For each of 11 crystals of space group P6_3/mmc, the table shows the maximum zone-centre phonon frequency without LO shift, bulk modulus, formation energy and density of states near the Fermi level. These are calculated values (PBEsol, the unnamed code).

\begin{tabular}{lrrrr}
\hline
crystal & max. phonon at Γ, no LO shift (cm⁻¹) & bulk modulus (GPa) & formation energy (eV/atom) & DOS within 0.2 eV of the Fermi level (states/eV per atom) \\
\hline
Mg2PtSn & 302.7 & 91.7 & -0.58 & 0.21 \\
LiAgGe & 359.8 & 68.6 & -0.19 & 0.29 \\
Hf2InN & 541.6 & 157.4 & -1.13 & 0.35 \\
MoN & 612.0 & 382.8 & -0.60 & 0.38 \\
MnAl2Si & 410.7 & 149.0 & -0.33 & 0.44 \\
Mg3Sn & 250.1 & 44.0 & -0.14 & 0.44 \\
AlW2N & 610.2 & 270.9 & -0.10 & 0.50 \\
ThHg2 & 135.3 & 91.0 & -0.39 & 0.52 \\
SrPdP & 316.6 & 82.9 & -1.04 & 0.60 \\
SrIrAs & 247.6 & 89.7 & -0.65 & 0.78 \\
Ti2Zn & 260.5 & 122.3 & -0.11 & 1.68 \\
\hline
\end{tabular}

The highest maximum zone-centre phonon frequency without LO shift belongs to MoN (612.0 cm⁻¹), the lowest maximum zone-centre phonon frequency without LO shift to ThHg2 (135.3 cm⁻¹). Crystals with a higher maximum zone-centre phonon frequency without LO shift tend to have a higher bulk modulus as well. LiAgGe and ThHg2 are an exception. LiAgGe has a higher maximum zone-centre phonon frequency without LO shift than ThHg2 (359.8 cm⁻¹ and 135.3 cm⁻¹), but a lower bulk modulus (68.6 GPa and 91.0 GPa). In the table, 3 crystals contain nitrogen. Their mean maximum zone-centre phonon frequency without LO shift is 587.9 cm⁻¹, compared with 285.4 cm⁻¹ for the rest.